Computed minimum optical phonon frequency, maximum zone-centre phonon frequency without LO shift, formation energy and mean nearest-neighbour distance of crystals that contain germanium

This entry records minimum optical phonon frequency, maximum zone-centre phonon frequency without LO shift, formation energy and mean nearest-neighbour distance of 19 crystals that contain germanium. The values were calculated with SevenNet-l3i5, using SevenNet.

\begin{tabular}{lrrrrr}
\hline
crystal & structure & min. optical phonon at Γ (cm⁻¹) & max. phonon at Γ, no LO shift (cm⁻¹) & formation energy (eV/atom) & mean nearest-neighbour distance (Å) \\
\hline
PdRu3Si3Ge & Pm & 82 & 396.1 & -0.5171 & 2.4465 \\
GeBiSbTe4 & P2 & -41 & 156.4 & -0.0889 & 2.8922 \\
ZnGeSeC & I2\_12\_12\_1 & 92 & 600.3 & 0.2043 & 2.1324 \\
YGeSbS4 & I-4m2 & -189 & 246.5 & -0.8180 & 2.7087 \\
Pd8SiGe3 & P-6m2 & 39 & 277.2 & -0.4874 & 2.5765 \\
Hf3Co2Ge3 & Cmcm & 47 & 280.5 & -0.6834 & 2.5168 \\
Cd2Ge2TeS3 & Pmmm & -160 & 240.0 & -0.2632 & 2.7482 \\
NaYGe2O6 & P4/mmm & 58 & 758.1 & -2.0675 & 2.0263 \\
PdPtSiGe & Pm & 35 & 351.1 & -0.5595 & 2.4966 \\
HfGe2SnO8 & I-4 & 109 & 756.4 & -2.0496 & 1.8512 \\
Hf2GeO6 & Immm & -240 & 660.0 & -2.6202 & 2.1366 \\
CdGeH2O4 & Pm & 101 & 2739.0 & -1.2282 & 1.4138 \\
TaGeSn2O8 & Pmm2 & -69 & 684.2 & -1.7431 & 1.9980 \\
SiGe3S8 & C2 & 35 & 518.9 & -0.3498 & 2.1938 \\
GePbH2O4 & I-42d & -690 & 1359.7 & -1.2973 & 1.4707 \\
Ge7Sn & P-43m & 67 & 226.6 & 0.0101 & 2.5159 \\
Zn2AuPtGe2 & R-3m & 24 & 150.1 & -0.2673 & 2.6130 \\
Mo2GeSn & P3m1 & 107 & 264.2 & 0.3221 & 2.6308 \\
HfSi2GeO8 & I-4m2 & -114 & 1044.6 & -2.4790 & 1.7078 \\
\hline
\end{tabular}

At the top of the range in maximum zone-centre phonon frequency without LO shift stood CdGeH2O4 with 2739.0 cm⁻¹, and at the bottom Zn2AuPtGe2 with 150.1 cm⁻¹. In most pairs of crystals, the one with the larger mean nearest-neighbour distance had the lower maximum zone-centre phonon frequency without LO shift. Against this tendency, Cd2Ge2TeS3 had a larger mean nearest-neighbour distance than Zn2AuPtGe2 (2.7482 Å and 2.6130 Å) but a higher maximum zone-centre phonon frequency without LO shift (240.0 cm⁻¹ and 150.1 cm⁻¹). Crystals that contain oxygen, 7 in all, averaged 1143.1 cm⁻¹ in maximum zone-centre phonon frequency without LO shift, against 309.0 cm⁻¹ for the remaining ones.

Negative values in the phonon table stood for imaginary frequencies. Where they appeared, the structure was not stable in the form given.